**Values of density, band gap and volume per atom for crystals of space group Pm that contain boron**

Below are 11 crystals of space group Pm that contain boron. Their density, band gap and volume per atom come from calculations with r2SCAN, run in VASP 6.6.1. One column needs no calculation at all. The mean atomic mass comes straight from the chemical formula.

| crystal | mean atomic mass (u) | density (g/cm³) | band gap (eV) | volume per atom (Å³) |
|---|---|---|---|---|
| TaV3B4 | 47 | 8.14 | 0.00 | 9.62 |
| InBSbAs | 81 | 5.83 | 0.00 | 22.94 |
| GaIn2BSb4 | 100 | 5.70 | 0.00 | 29.02 |
| B2SbAs | 55 | 5.69 | 0.86 | 15.93 |
| B5Sb3As8 | 64 | 5.03 | 0.00 | 21.01 |
| B12BiSb2As3P6 | 41 | 5.00 | 0.69 | 13.75 |
| Sc3B5As8 | 49 | 4.62 | 0.00 | 17.72 |
| AlGa2BP2N2 | 33 | 4.11 | 0.31 | 13.51 |
| YScBN3 | 31 | 4.01 | 1.28 | 12.89 |
| Sc3Al3GaBN8 | 26 | 3.68 | 2.72 | 11.53 |
| ScAl3B4N8 | 18 | 3.34 | 2.78 | 8.73 |

Compare the columns for volume per atom and mean atomic mass. Where the volume per atom is larger, the mean atomic mass is mostly higher too. AlGa2BP2N2 and TaV3B4 go against this tendency. AlGa2BP2N2 has the larger volume per atom of the two (13.51 Å³ and 9.62 Å³), but its mean atomic mass of 33 u is lower than that of TaV3B4, which is 47 u. The largest volume per atom in this set belongs to GaIn2BSb4, and the smallest volume per atom belongs to ScAl3B4N8. Their values are 29.02 Å³ and 8.73 Å³.